The table below lists the minimum direct gap, ionisation energy and electron affinity of 7 films that contain aluminium, calculated with HSEsol in VASP 6.6.1. For the structure relaxation, HSE06 was used, which is not the method behind the values shown here.

| crystal | crystal structure | film | minimum direct gap (eV) | ionisation energy (eV) | electron affinity (eV) |
|---|---|---|---|---|---|
| Al4Sb2AsP(010) | Cm | 6.2 Å | 0.737 | 5.660 | 4.9 |
| InAlN2(010) | Pna2_1 | 10.0 Å | 2.410 | 6.223 | 3.8 |
| ZnAlNO(100) | Pca2_1 | 13.7 Å | 3.029 | 6.254 | 3.3 |
| NbAlO4(010) | P2_12_12 | 4.9 Å | 4.162 | 7.657 | 3.5 |
| CaAl2O4(010) | P2_1/m | 9.4 Å | 5.418 | 6.412 | 1.0 |
| Al2CuAgTe4(100) | I-42m | 9.1 Å | 1.461 | 5.593 | 4.2 |
| Al4GaAsP4(010) | Cm | 3.9 Å | 2.983 | 6.390 | 3.6 |

The largest minimum direct gap in the table belongs to CaAl2O4(010) and the smallest minimum direct gap to Al4Sb2AsP(010). The minimum direct gap and the electron affinity tend to move in opposite directions in this table, although not every pair of crystals follows the pattern. Not every pair fits. Take NbAlO4(010) (minimum direct gap 4.162 eV, electron affinity 3.5 eV) and ZnAlNO(100) (minimum direct gap 3.029 eV, electron affinity 3.3 eV): NbAlO4(010) has the larger minimum direct gap, yet its electron affinity is larger. Averaged over the 3 crystals that contain oxygen, the minimum direct gap comes to 4.203 eV. The other crystals average 1.898 eV.